# Films that contain selenium: mean nearest-neighbour distance and minimum direct gap

I ran PBE calculations in VASP for 17 films that contain selenium, and the table collects the resulting mean nearest-neighbour distance and minimum direct gap.

```
crystal           crystal structure    film  mean nearest-neighbour distance (Å)  minimum direct gap (eV)
ZnBeSe2(110)                  I-42d   3.9 Å                                2.218                     3.09
Zn2SeS(11-20)                  P3m1   5.9 Å                                2.334                     2.45
GaAgSe2(110)                  I-42d   4.3 Å                                2.418                     2.37
MgCd2SeS2(11-20)               P3m1   6.3 Å                                2.483                     2.03
Pb2SeS(11-20)                  R-3m   4.3 Å                                2.763                     1.86
LaSeBr(010)                    Pnma   6.8 Å                                2.933                     1.76
SnPbSeS(11-20)                  R3m   4.3 Å                                2.695                     1.54
In2Se3(110)                    Imm2   7.7 Å                                2.552                     1.52
Bi2SeO2(101)                 I4/mmm  11.2 Å                                2.367                     1.51
Cd3Te2Se(11-20)                P3m1   6.9 Å                                2.731                     1.42
MgZn4Te4Se(100)                Imm2   6.5 Å                                2.603                     1.40
MgPb2Te2Se(110)                I4mm   9.4 Å                                2.917                     0.98
GeSn2Te2Se(010)              P2_1/m   4.3 Å                                2.790                     0.92
Sn4PbSe5(100)                I4/mmm   8.6 Å                                2.819                     0.88
In2Sb2Te5Se(010)                 Cm   6.4 Å                                2.754                     0.80
Hg5Te3Se2(100)                 Imm2   9.2 Å                                2.702                     0.64
Pb6Se5S(010)                   C2/m  19.7 Å                                2.967                     0.35
```

The minimum direct gaps range from 0.35 eV for Pb6Se5S(010) up to 3.09 eV for ZnBeSe2(110). I see a general tendency for the minimum direct gap to be smaller when the mean nearest-neighbour distance is larger. It is a tendency, not a law. The rule does not hold for LaSeBr(010) compared with Hg5Te3Se2(100). Its mean nearest-neighbour distance is larger (2.933 Å versus 2.702 Å), but its minimum direct gap is larger (1.76 eV versus 0.64 eV). If I separate the 3 crystals that contain zinc from the others, their mean minimum direct gap comes to 2.31 eV, compared with 1.33 eV.